### Volume per atom, Debye temperature and density of crystals of three elements

For 14 crystals of three elements, volume per atom, Debye temperature and density were computed at the PET-OMat-S level with UPET 0.3.1, as listed below.

| crystal | structure | volume per atom (Å³) | elastic Debye temperature (K) | density (g/cm³) |
|---|---|---|---|---|
| Mg6SnAs | Amm2 | 22.51 | 226.1 | 3.1 |
| BeSiAs2 | I-42d | 19.37 | 454.4 | 4.0 |
| ReMoO6 | P4mm | 13.88 | 540.8 | 5.7 |
| ZnSnSe2 | R-3m | 23.47 | 191.0 | 6.1 |
| AlGa2Co2 | P-3m1 | 13.76 | 431.9 | 6.9 |
| ScIn2N3 | Immm | 12.56 | 525.5 | 7.0 |
| AlCu2Sn3 | Fmm2 | 19.77 | 201.6 | 7.1 |
| Fe2CoPd | Pmmm | 12.75 | 336.8 | 9.0 |
| CoNiCu2 | P3m1 | 11.26 | 400.7 | 9.0 |
| TaFe2B4 | Immm | 8.58 | 708.5 | 9.3 |
| TlBiO3 | cubic perovskite | 16.15 | 302.1 | 9.5 |
| TiTaN | P3m1 | 12.96 | 444.3 | 10.4 |
| TaFeSb | half-Heusler | 17.58 | 341.6 | 11.3 |
| TaCrN2 | Pmm2 | 9.58 | 626.0 | 11.3 |

The Debye temperature ranges from 191.0 K for ZnSnSe2 to 708.5 K for TaFe2B4. As a rule, the entries with higher Debye temperatures show smaller volumes per atom. Compare BeSiAs2 with Fe2CoPd: Debye temperature 454.4 K and 336.8 K, volume per atom 19.37 Å³ and 12.75 Å³. Here the higher Debye temperature comes with the larger volume per atom.